The Fermi velocities given here for 6 crystals of the Cu3Au type that contain indium are results of WC calculations run in FLEUR MaX-R8.1. The crystal structures had been relaxed beforehand with a different method, PBEsol. The mean atomic mass follows from the chemical formula alone.

| crystal | mean Fermi velocity (×10⁵ m/s) | mean atomic mass (u) |
|---|---|---|
| Ce3In | 1.3 | 133.80 |
| InCd3 | 14.3 | 113.01 |
| InAg3 | 12.4 | 109.61 |
| YIn3 | 7.3 | 108.34 |
| Zn3In | 15.6 | 77.74 |
| Ti3In | 2.2 | 64.61 |

Zn3In has the highest Fermi velocity in the set, 15.6 ×10⁵ m/s, while Ce3In has the lowest Fermi velocity, 1.3 ×10⁵ m/s. No clear trend links the Fermi velocity to the mean atomic mass here.